### Calculated densities of states near the Fermi level of crystals of space group Pm that contain silver

The table holds calculated densities of states near the Fermi level for 10 crystals of space group Pm that contain silver. The method was r2SCAN, and the program was VASP. Structure relaxation was done earlier, with PBEsol. Unlike the other values, the mean atomic mass follows directly from the formula.

```
crystal	mean atomic mass (u)	DOS within 0.2 eV of the Fermi level (states/eV per atom)
In4Ag3Sb	113	0.335
Cu3Ag3Sn2	94	0.239
NiCu3Ag2Sn2	88	0.330
Ni3Ag3Bi2	115	0.527
AgAu	152	0.241
Ni2AgPdSi4	56	0.315
Ag3Pd3Sn2	110	0.411
Ag2AuSn	133	0.275
AgPt	151	0.531
In2Ni3Ag3	91	0.493
```

Compare the mean atomic mass with the density of states near the Fermi level. No clear pattern appears. AgAu and AgPt are almost alike in mean atomic mass, with 152 u and 151 u. In density of states near the Fermi level they are clearly apart, with 0.241 states/eV per atom and 0.531 states/eV per atom. Of all the crystals, AgPt has the highest density of states near the Fermi level. It is 0.531 states/eV per atom. At the other end stands Cu3Ag3Sn2, with 0.239 states/eV per atom.